Lattice parameter a, Fermi velocity, formation energy and density across crystals of space group R3m that contain antimony

Each of the 7 crystals of space group R3m that contain antimony below appears with its lattice parameter a, Fermi velocity, formation energy and density. The values come from calculations with LDA in SIESTA. The densities from LDA usually come out slightly too high, because the volumes it gives are slightly smaller than measured.

| crystal | a (Å) | mean Fermi velocity (×10⁵ m/s) | formation energy (eV/atom) | density (g/cm³) |
|---|---|---|---|---|
| MgGeSb2 | 4.46 | 3.80 | 0.0638 | 4.50 |
| PdSnSb2 | 4.23 | 7.04 | 0.0588 | 6.55 |
| AlSbP2 | 3.84 | 4.73 | -0.0120 | 3.52 |
| TaGe2Sb | 3.66 | 3.76 | 0.2236 | 9.25 |
| NbGe2Sb | 3.66 | 3.42 | 0.1001 | 7.41 |
| VGe2Sb | 3.63 | 2.48 | 0.2044 | 6.90 |
| NiAgSbCl | 3.35 | 3.77 | -0.1167 | 7.22 |

As a rule, the crystals with the larger lattice parameter a also show the higher Fermi velocity. One exception involves NbGe2Sb and NiAgSbCl. Although NbGe2Sb has the larger lattice parameter a, with 3.66 Å against 3.35 Å, its Fermi velocity of 3.42 ×10⁵ m/s is lower than that of NiAgSbCl, 3.77 ×10⁵ m/s. Of all entries, PdSnSb2 shows the highest Fermi velocity (7.04 ×10⁵ m/s), while VGe2Sb shows the lowest (2.48 ×10⁵ m/s). A mean Fermi velocity of 3.36 ×10⁵ m/s characterizes the 4 crystals that contain germanium, while the remaining crystals average 5.18 ×10⁵ m/s.